Calculations with r2SCAN+D3(BJ) in the unnamed plane-wave code supplied the change in volume per atom and distance to the site's neighbours shown for the 12 point defects in crystals that contain silicon in this table.

| crystal | crystal structure | defect | change in volume (%) | mean distance to neighbours (Å) |
|---|---|---|---|---|
| Si2SnC3 | Cm | P-doped, cell of 24 atoms | −0.691 | 1.86 |
| Si3SnC4 | P-43m | Ga-doped, cell of 64 atoms | −0.804 | 2.01 |
| Si2GeN4 | Imma | O-doped, cell of 28 atoms | 1.047 | 2.01 |
| Si2GeC | Pmn2_1 | 12.5% B | 1.654 | 2.03 |
| CdSiP2 | I-42d | Ge-doped, cell of 32 atoms | 0.685 | 2.32 |
| SrSiO3 | cubic perovskite | Se-doped, cell of 40 atoms | 10.583 | 2.33 |
| SiGe13 | R3m | 7.69% Ga | 0.193 | 2.45 |
| SiGe6Sn5 | P31m | P-doped, cell of 36 atoms | 0.015 | 2.57 |
| Si3Ge3Sn2 | P3m1 | 25% In | −0.444 | 2.60 |
| Ta4SiC3 | P6_3/mmc | 16.7% As | 0.209 | 2.63 |
| RuSi | P2_13 | Rh-doped, cell of 32 atoms | 0.035 | 2.68 |
| Ta2Si | I4/mcm | Ti-doped, cell of 24 atoms | −0.312 | 2.99 |

The distance to the site's neighbours ranges from 1.86 Å for P-doped Si2SnC3 to 2.99 Å for Ti-doped Ta2Si. Whatever the change in volume per atom, the distance to the site's neighbours varies without any evident dependence on it in this set. Separating out the 4 crystals that contain carbon gives a mean distance to the site's neighbours of 2.13 Å for that group and 2.49 Å for the remainder.